The table lists the mean nearest-neighbour distance and density of 12 crystals of space group P4/mmm, calculated with MACE-MPA-0 in MACE. The mean atomic mass is not a calculated result but follows from the formula.

| crystal | mean nearest-neighbour distance (Å) | mean atomic mass (u) | density (g/cm³) |
|---|---|---|---|
| Ti2AlAgO6 | 2.0506 | 33 | 4.807 |
| SrCaGe2O6 | 2.0667 | 37 | 5.489 |
| Ca2TiTaO6 | 2.1065 | 40 | 5.389 |
| LuTaGe2O6 | 2.1449 | 60 | 7.037 |
| Ti2PN | 2.3062 | 35 | 4.730 |
| ZrVSiC | 2.3496 | 46 | 5.433 |
| NiSiGe | 2.4055 | 53 | 5.957 |
| KGdIr2S6 | 2.5154 | 77 | 6.265 |
| Al5RuW2 | 2.6779 | 75 | 8.470 |
| MnCdTe2 | 2.9937 | 106 | 6.503 |
| YPtSn2 | 3.1362 | 130 | 9.713 |
| Cs2AuBiI6 | 3.2645 | 143 | 5.037 |

- Crystals with a higher mean atomic mass mostly have a larger mean nearest-neighbour distance as well.
- Ca2TiTaO6 and Ti2PN go against this tendency. The mean atomic mass of Ca2TiTaO6 is higher (40 u against 35 u), yet its mean nearest-neighbour distance is smaller: 2.1065 Å against 2.3062 Å.
- Another case runs against the trend: LuTaGe2O6 has a higher mean atomic mass than ZrVSiC (60 u and 46 u), but the mean nearest-neighbour distance of LuTaGe2O6 is smaller, with 2.1449 Å against 2.3496 Å.
- The mean nearest-neighbour distance is largest for Cs2AuBiI6 (3.2645 Å) and smallest for Ti2AlAgO6 (2.0506 Å).